Crystals of three elements compared by effective electron mass and shear modulus

Below are effective electron mass and shear modulus for 8 crystals of three elements. All values come from PBE+D3 calculations run in SIESTA 5.4.2.

```
crystal,structure,electron mass (mₑ),shear modulus (GPa)
K3LiBr4,Pm-3m,0.4,8.7
Rb4ClF3,Pm-3m,0.5,9.9
CsRbF2,P4/mmm,0.4,11.7
CsKF2,P4/mmm,0.5,12.6
Mg4TeSe3,P-43m,0.2,14.4
CsNaF2,P4/mmm,0.5,15.0
LiGaTe2,I-42d,0.2,15.6
Ba3Se2S,P-6m2,0.7,20.7
```

Ba3Se2S and K3LiBr4 mark the two ends of the range in shear modulus, with 20.7 GPa and 8.7 GPa. Knowing the shear modulus of a crystal in this table says little about its effective electron mass. Going down the group in the series CsNaF2 15.0 GPa, CsKF2 12.6 GPa, CsRbF2 11.7 GPa, the shear modulus falls at each step.